Listed are 13 crystals of two elements with their formation energy, density and mean nearest-neighbour distance, as calculated with PET-OMat-S in UPET. The mean atomic mass is not a calculated result but follows from the chemical formula.

```
crystal           formation energy (eV/atom)  density (g/cm³)  mean atomic mass (u)  mean nearest-neighbour distance (Å)
AuPd (WC type)                       -0.0622           15.139                151.69                                2.861
Cr7W (P2/m)                           0.0590            9.266                 68.48                                2.462
CuMo (R-3m)                           0.3435            9.396                 79.75                                2.669
AuSb3 (P4/mmm)                        0.0580            8.522                140.56                                2.812
Ge3N4 (P6_3/m)                       -0.1037            5.115                 39.13                                1.852
Co2Si (I4/mmm)                       -0.3236            7.550                 48.65                                2.340
LaPd5 (P6/mmm)                       -0.5818            9.871                111.83                                2.775
InTl (R-3m)                           0.0036            9.134                159.60                                3.448
Ni3Sn (P6_3/mmc)                     -0.1775            9.486                 73.70                                2.565
FePt (CsCl type)                     -0.0609           14.676                125.46                                2.642
CaAg (Cmcm)                          -0.3419            4.487                 73.97                                3.046
AlGa3 (P-6m2)                         0.0483            5.290                 59.04                                2.909
CrFe3 (P-6m2)                         0.1187            8.611                 54.88                                2.429
```

InTl has the largest mean nearest-neighbour distance in the table, at 3.448 Å, and Ge3N4 the smallest, at 1.852 Å. Crystals with a higher mean atomic mass generally have a larger mean nearest-neighbour distance. Although the mean atomic mass of FePt is higher than that of AlGa3 (125.46 u against 59.04 u), its mean nearest-neighbour distance is smaller (2.642 Å against 2.909 Å). The comparison of AuSb3 with CaAg also runs counter to the tendency. The mean atomic mass of AuSb3 is higher (140.56 u against 73.97 u), while its mean nearest-neighbour distance (2.812 Å) is smaller than that of CaAg (3.046 Å).